Change in volume per atom and distance to the site's neighbours of point defects in crystals that contain oxygen

For 16 point defects in crystals that contain oxygen, the following table gives the change in volume per atom and distance to the site's neighbours as calculated with PBEsol in the unnamed code.

```
crystal     crystal structure                      defect  change in volume (%)  mean distance to neighbours (Å)
BaO                 NiAs type   P-doped, cell of 48 atoms                 2.841                            2.992
Ag2IBrO8                  I-4                    12.5% Cd                -0.742                            2.468
Li2AlGaO4              C222_1  Ag-doped, cell of 32 atoms                 3.423                            2.288
Ca3NbO4                 Pm-3m  Lu-doped, cell of 32 atoms                -0.063                            2.251
Mg2HfSiO6                  R3  Sb-doped, cell of 40 atoms                 0.557                            2.135
Ba3HfTi2O9               Cmm2   F-doped, cell of 30 atoms                -0.260                            2.120
AlAgO2               P6_3/mmc                      25% As                 5.769                            2.118
LuVO4                I4_1/amd   P-doped, cell of 36 atoms                 3.026                            2.106
BaTiO3                   Amm2                      25% Zr                 4.106                            2.088
SnSiO4                   Cmmm                     3.12% N                 0.442                            2.054
NiO                      R-3m  Re-doped, cell of 28 atoms                 2.975                            2.041
Ni3TeO6                    R3   N-doped, cell of 40 atoms                -0.369                            1.957
MgZn6CdO8                  Cm                    5.56% Al                -0.111                            1.809
TiSiO4                     C2                     4.17% N                 0.361                            1.786
SiO2                     Ibam   H-doped, cell of 54 atoms                 3.189                            1.773
SiGeO4                   P2_1   N-doped, cell of 24 atoms                 0.610                            1.773
```

We looked for a connection between the change in volume per atom and the distance to the site's neighbours in these data, but there is no clear one. If we split the table, the 3 crystals that contain barium come to a mean distance to the site's neighbours of 2.400 Å, against 2.043 Å for all others.